### Calculated density, minimum optical phonon frequency, maximum zone-centre phonon frequency without LO shift and formation energy of crystals that contain molybdenum

For 9 crystals that contain molybdenum, the density, minimum optical phonon frequency, maximum zone-centre phonon frequency without LO shift and formation energy were calculated with PET-MAD-S 1.6, using UPET. The values are collected below.

| crystal | density (g/cm³) | min. optical phonon at Γ (cm⁻¹) | max. phonon at Γ, no LO shift (cm⁻¹) | formation energy (eV/atom) |
|---|---|---|---|---|
| MoSiC2 (R3m) | 5.3 | 178.3 | 764.03 | 0.194 |
| ScVMo2 (P2/m) | 7.4 | 150.6 | 305.97 | 0.100 |
| WMoSi3Ge (Pm) | 8.8 | 133.2 | 440.77 | −0.273 |
| ZrNbMo2 (P2/m) | 8.8 | 131.3 | 234.68 | 0.050 |
| W3MoSi8 (P2/m) | 9.1 | 143.9 | 442.47 | −0.348 |
| AlMo6Sn (Pm-3) | 9.4 | 135.0 | 321.92 | −0.101 |
| RuMo2 (I4/mmm) | 10.7 | 145.6 | 248.74 | 0.113 |
| W2MoN3 (R3) | 11.8 | 80.2 | 719.92 | −0.193 |
| Rh9Mo (P-6m2) | 12.1 | 39.5 | 244.55 | −0.019 |

The minimum optical phonon frequency and the density tend to run against each other. A higher minimum optical phonon frequency usually comes with a lower density. Compare RuMo2 and ZrNbMo2: the minimum optical phonon frequency is 145.6 cm⁻¹ for RuMo2 and 131.3 cm⁻¹ for ZrNbMo2, while the density is 10.7 g/cm³ and 8.8 g/cm³. So here the higher minimum optical phonon frequency goes with the higher density. Split by whether they contain silicon, the crystals give mean densities of 7.7 g/cm³ (the 3 that do) and 10.0 g/cm³ (the rest). The density is highest for Rh9Mo (12.1 g/cm³) and lowest for MoSiC2 (5.3 g/cm³).